Calculated values of ionisation energy, surface energy, minimum direct gap and electron affinity for films that contain indium

The table lists the ionisation energy, surface energy, minimum direct gap and electron affinity of 7 films that contain indium, calculated with PBEsol in VASP 6.6.1.

| crystal | crystal structure | film | ionisation energy (eV) | surface energy (J/m²) | minimum direct gap (eV) | electron affinity (eV) |
|---|---|---|---|---|---|---|
| Sc3AlInN5(010) | Cm | 4.5 Å | 4.1 | 1.085 | 1.761 | 2.30 |
| In5As4P(100) | I-4 | 14.3 Å | 4.5 | 0.784 | 0.720 | 3.74 |
| In3SbAs2(100) | I-4m2 | 4.4 Å | 4.9 | 0.418 | 1.051 | 3.81 |
| AlGa2InSb4(11-20) | P3m1 | 4.4 Å | 5.2 | 0.426 | 1.329 | 3.84 |
| InAs(10-10) | wurtzite | 11.2 Å | 4.9 | 0.466 | 0.574 | 4.31 |
| InTe(010) | C2/m | 8.9 Å | 5.0 | 0.271 | 0.671 | 4.47 |
| In2TlP3(11-20) | P3m1 | 6.3 Å | 5.1 | 0.649 | 0.961 | 4.54 |

A higher ionisation energy tended to go with a larger electron affinity. An exception appeared between AlGa2InSb4(11-20) and InTe(010). The ionisation energy was 5.2 eV for AlGa2InSb4(11-20) and 5.0 eV for InTe(010), but the electron affinity was 3.84 eV and 4.47 eV, so the electron affinity of AlGa2InSb4(11-20) was smaller. AlGa2InSb4(11-20) had the highest ionisation energy, at 5.2 eV, and Sc3AlInN5(010) the lowest, at 4.1 eV.